Listed in the table are the Poisson's ratio, transverse speed of sound and Young's modulus of 14 crystals that contain copper, computed with PET-OMAD-S using the UPET code. A word of caution: calculations like these say nothing about whether every crystal here can be made, and some of them are known only on paper.

<table>
<tr><th>crystal</th><th>structure</th><th>Poisson's ratio</th><th>transverse speed of sound (km/s)</th><th>Young's modulus (GPa)</th></tr>
<tr><td>YCu5</td><td>P6/mmm</td><td>0.32</td><td>2.415</td><td>121.37</td></tr>
<tr><td>Cu2HgPbSeS3</td><td>P1</td><td>0.38</td><td>1.564</td><td>44.49</td></tr>
<tr><td>Ga2CuPSe2</td><td>I-4m2</td><td>0.30</td><td>2.543</td><td>86.82</td></tr>
<tr><td>Cu3Pt</td><td>Cu3Au type</td><td>0.35</td><td>2.144</td><td>161.80</td></tr>
<tr><td>HfCu</td><td>CsCl type</td><td>0.38</td><td>1.605</td><td>87.70</td></tr>
<tr><td>Cu2AgAu</td><td>P4/mmm</td><td>0.37</td><td>1.774</td><td>109.93</td></tr>
<tr><td>InCuAu2</td><td>P-6m2</td><td>0.41</td><td>1.240</td><td>60.66</td></tr>
<tr><td>Hf3Ga2Cu4</td><td>P-62m</td><td>0.29</td><td>2.394</td><td>165.36</td></tr>
<tr><td>Cu3AgI4</td><td>P-43m</td><td>0.38</td><td>1.367</td><td>30.72</td></tr>
<tr><td>In3CuSb2Se2</td><td>P-4m2</td><td>0.34</td><td>1.765</td><td>48.26</td></tr>
<tr><td>Cu2HgGeTe4</td><td>I-42m</td><td>0.34</td><td>1.644</td><td>48.68</td></tr>
<tr><td>InCu3Rh2O6</td><td>C2/m</td><td>0.39</td><td>2.351</td><td>105.84</td></tr>
<tr><td>Al2Cu5Rh</td><td>R-3m</td><td>0.40</td><td>2.025</td><td>92.45</td></tr>
<tr><td>TiAlCu2</td><td>P4mm</td><td>0.37</td><td>2.395</td><td>98.30</td></tr>
</table>

Crystals with a higher Young's modulus tend to have a higher transverse speed of sound as well, although the trend is not strict. Cu3Pt and Ga2CuPSe2 are an example that does not fit. Although the Young's modulus of Cu3Pt is higher (161.80 GPa, versus 86.82 GPa for Ga2CuPSe2), its transverse speed of sound is lower (2.144 km/s, versus 2.543 km/s). Compare Ga2CuPSe2 and HfCu. Their Young's modulus is very similar, 86.82 GPa against 87.70 GPa, while the transverse speed of sound is 2.543 km/s for Ga2CuPSe2 and 1.605 km/s for HfCu. Ga2CuPSe2 stands out with the highest transverse speed of sound in the table (2.543 km/s), while the lowest transverse speed of sound belongs to InCuAu2 (1.240 km/s).